Calculated density of states near the Fermi level, work function and surface energy of films that contain lanthanum

Below, the density of states near the Fermi level, work function and surface energy are listed for 10 films that contain lanthanum. These values were obtained from calculations with PBE in VASP 6.6.1.

<table>
<tr><th>crystal</th><th>crystal structure</th><th>film</th><th>DOS within 0.2 eV of the Fermi level (states/eV per atom)</th><th>work function (eV)</th><th>surface energy (J/m²)</th></tr>
<tr><td>LaNiC2(010)</td><td>Amm2</td><td>4.6 Å</td><td>0.740</td><td>3.31</td><td>1.53</td></tr>
<tr><td>LaRu2P2(101)</td><td>I4/mmm</td><td>3.8 Å</td><td>1.052</td><td>4.37</td><td>1.50</td></tr>
<tr><td>LaNiSi(100)</td><td>I4_1md</td><td>10.5 Å</td><td>0.778</td><td>3.39</td><td>1.28</td></tr>
<tr><td>LaPt2Si2(100)</td><td>P4/nmm</td><td>6.5 Å</td><td>0.633</td><td>3.95</td><td>1.22</td></tr>
<tr><td>LaScSi(100)</td><td>I4/mmm</td><td>6.5 Å</td><td>1.579</td><td>3.19</td><td>1.17</td></tr>
<tr><td>LaNi2As2(100)</td><td>P4/nmm</td><td>8.5 Å</td><td>0.707</td><td>3.99</td><td>0.94</td></tr>
<tr><td>La2CdSi(010)</td><td>Amm2</td><td>9.1 Å</td><td>1.186</td><td>2.88</td><td>0.89</td></tr>
<tr><td>La3ScIn2(10-10)</td><td>P-3m1</td><td>9.6 Å</td><td>1.170</td><td>3.23</td><td>0.86</td></tr>
<tr><td>La2Au2SnAs(11-20)</td><td>P-6m2</td><td>7.0 Å</td><td>0.438</td><td>3.84</td><td>0.81</td></tr>
<tr><td>La6MgIn(010)</td><td>Cm</td><td>7.5 Å</td><td>1.568</td><td>2.78</td><td>0.79</td></tr>
</table>

Of all crystals listed, LaRu2P2(101) has the largest work function, at 4.37 eV, and La6MgIn(010) the smallest, at 2.78 eV. A tendency can be seen for the work function to be smaller where the density of states near the Fermi level is higher. An exception is seen with LaRu2P2(101) and La2Au2SnAs(11-20): LaRu2P2(101) has the higher density of states near the Fermi level (1.052 states/eV per atom against 0.438 states/eV per atom), yet its work function (4.37 eV) is larger than that of La2Au2SnAs(11-20) (3.84 eV).